Formation energy and volume per atom of crystals of space group Pmm2

The formation energy and volume per atom of 9 crystals of space group Pmm2 were calculated with PBE. The program was VASP 6.6.1. The results are in the table. Note the mean atomic mass column. It is taken from the formula, not from the calculations.

```
crystal	formation energy (eV/atom)	volume per atom (Å³)	mean atomic mass (u)
Ti2NbVSi4	-0.408	14.624	44.0
TiV2WN4	-1.098	9.349	48.7
KNaLa2Sn4O12	-2.093	13.761	50.3
AlIn5N6	-0.112	15.062	57.1
Si5Sn3	0.161	25.808	62.1
Ta2NbCrP4	-0.793	15.141	78.8
WMoSiN	-0.107	12.951	80.5
InBBiP	0.215	23.386	91.4
Cu3Ag3SnBi	0.109	18.195	105.2
```

The volume per atom ranges from 9.349 Å³ for TiV2WN4 to 25.808 Å³ for Si5Sn3. There is a trend. A larger volume per atom tends to go with a higher formation energy. The trend has exceptions. One is Ta2NbCrP4. Its volume per atom is 15.141 Å³, above the 12.951 Å³ of WMoSiN. But its formation energy, −0.793 eV/atom, is lower than the −0.107 eV/atom of WMoSiN. 3 crystals in the table contain nitrogen. Their mean volume per atom is 12.454 Å³. The other crystals have a mean volume per atom of 18.486 Å³.